## Lattice parameter c, c-axis Drude plasma energy and elastic constant C11 of crystals of space group I4mm that contain nitrogen

The table lists lattice parameter c, c-axis Drude plasma energy and elastic constant C11 for 7 crystals of space group I4mm that contain nitrogen, all computed with PBEsol in the unnamed code.

```
crystal    c (Å)  c-axis Drude plasma energy (eV)  C11 (GPa)
ZrHfAlN3  13.252                            1.987     520.27
Ti2MoCN2  12.834                            2.808     512.91
Zr2NbCN2  13.605                            4.001     489.49
Ti2VC2N   12.682                            4.282     579.71
ZrHfTiN3  13.334                            4.386     504.01
HfTi2C2N  13.062                            5.258     510.91
Ti2NbC2N  12.959                            5.836     567.63
```

Ti2VC2N has the highest elastic constant C11 (579.71 GPa), Zr2NbCN2 the lowest (489.49 GPa). Crystals with a higher elastic constant C11 mostly have a smaller lattice parameter c. ZrHfAlN3 breaks the pattern relative to Ti2MoCN2, with a higher elastic constant C11 (520.27 GPa vs 512.91 GPa) but a larger lattice parameter c (13.252 Å vs 12.834 Å). The 3 crystals that contain zirconium have a mean elastic constant C11 of 504.59 GPa, the others 542.79 GPa.